## Films that contain nickel: surface energy and mean nearest-neighbour distance

The table lists the surface energy and mean nearest-neighbour distance of 9 films that contain nickel, calculated with PET-OMat-S in UPET 0.3.1.

| crystal | crystal structure | film | surface energy (J/m²) | mean nearest-neighbour distance (Å) |
|---|---|---|---|---|
| Zr2ZnAl2Ni(010) | C2/m | 7.6 Å | 1.71 | 2.559 |
| NiCu(001) | C2/m | 8.5 Å | 1.96 | 2.457 |
| FeNiB2(010) | Amm2 | 5.8 Å | 2.83 | 1.916 |
| InNi4Sb(11-20) | P-6m2 | 4.3 Å | 0.93 | 2.524 |
| AlNi(11-20) | R-3m | 8.1 Å | 1.62 | 2.449 |
| MnNiO2(110) | P4/mmm | 8.7 Å | 0.61 | 2.141 |
| In2Ni(101) | I4/mcm | 6.3 Å | 0.67 | 2.614 |
| NiTeSe(11-20) | P3m1 | 9.3 Å | 0.60 | 2.397 |
| Fe2Ni(001) | I4/mmm | 22.2 Å | 2.54 | 2.476 |

The mean nearest-neighbour distance does not follow the surface energy in any clear way here. FeNiB2(010) has the highest surface energy (2.83 J/m²), while NiTeSe(11-20) has the lowest surface energy (0.60 J/m²).